## Crystals that contain indium: formation energy, minimum optical phonon frequency and density of states near the Fermi level

The following table gives the formation energy, minimum optical phonon frequency and density of states near the Fermi level for 9 crystals that contain indium. Every entry is the result of a PBEsol calculation performed with the unnamed code.

| crystal | structure | formation energy (eV/atom) | min. optical phonon at Γ (cm⁻¹) | DOS within 0.2 eV of the Fermi level (states/eV per atom) |
|---|---|---|---|---|
| InAuSn | I4/mmm | −0.096 | 16.26 | 0.440 |
| In4Ni | Ccce | −0.054 | 28.79 | 0.496 |
| InNiCu2 | F-43m | −0.017 | 151.67 | 0.416 |
| In2AsN | P3m1 | 0.136 | 47.34 | 0.190 |
| InSnBi | I4mm | 0.030 | 42.03 | 0.541 |
| In2SbN | P3m1 | 0.160 | 33.35 | 0.392 |
| InAg4 | P-6m2 | 0.034 | 24.91 | 0.249 |
| InPd2Sn | P4/mmm | −0.315 | 27.46 | 0.351 |
| Mg2InN | R-3m | −0.500 | 46.08 | 0.282 |

I have looked for a pattern linking minimum optical phonon frequency and formation energy in these data and found none that is clear. The highest minimum optical phonon frequency in the table belongs to InNiCu2 and the lowest to InAuSn.